# Band gap and effective electron mass for a set of crystals of space group Fm-3m

Using GLLB-SC in GPAW, we obtain the band gap and effective electron mass of 10 crystals of space group Fm-3m. The table below lists the results. The calculations start from crystal structures relaxed with PBE. The formula fixes the mean atomic mass, so this column does not depend on the calculations.

```json
[
  {"crystal": "K2CuBiBr6", "band gap (eV)": 1.9, "electron mass (mₑ)": 0.284, "mean atomic mass (u)": 83.0},
  {"crystal": "Rb2SnBr6", "band gap (eV)": 2.9, "electron mass (mₑ)": 0.469, "mean atomic mass (u)": 85.5},
  {"crystal": "Cs2RbYCl6", "band gap (eV)": 9.1, "electron mass (mₑ)": 0.484, "mean atomic mass (u)": 65.3},
  {"crystal": "K2PtBr6", "band gap (eV)": 2.2, "electron mass (mₑ)": 0.557, "mean atomic mass (u)": 83.6},
  {"crystal": "K2NaAlF6", "band gap (eV)": 12.8, "electron mass (mₑ)": 0.612, "mean atomic mass (u)": 24.2},
  {"crystal": "Rb2TeCl6", "band gap (eV)": 4.2, "electron mass (mₑ)": 0.791, "mean atomic mass (u)": 56.8},
  {"crystal": "Cs2KInF6", "band gap (eV)": 9.9, "electron mass (mₑ)": 0.824, "mean atomic mass (u)": 53.4},
  {"crystal": "Cs2SnCl6", "band gap (eV)": 5.0, "electron mass (mₑ)": 0.859, "mean atomic mass (u)": 66.4},
  {"crystal": "Ba2HfTiO6", "band gap (eV)": 4.6, "electron mass (mₑ)": 0.886, "mean atomic mass (u)": 59.7},
  {"crystal": "Cs2NaYCl6", "band gap (eV)": 8.8, "electron mass (mₑ)": 1.558, "mean atomic mass (u)": 59.0}
]
```

- The band gap ranges from 1.9 eV for K2CuBiBr6 to 12.8 eV for K2NaAlF6.
- On the whole, the mean atomic mass falls as the band gap rises, with some exceptions.
- Compared with Rb2TeCl6, Cs2RbYCl6 has a larger band gap, 9.1 eV against 4.2 eV, but a mean atomic mass that is higher, 65.3 u against 56.8 u.
- Splitting the table, we find a mean band gap of 2.3 eV for the 3 crystals that contain bromine and of 7.8 eV for the rest.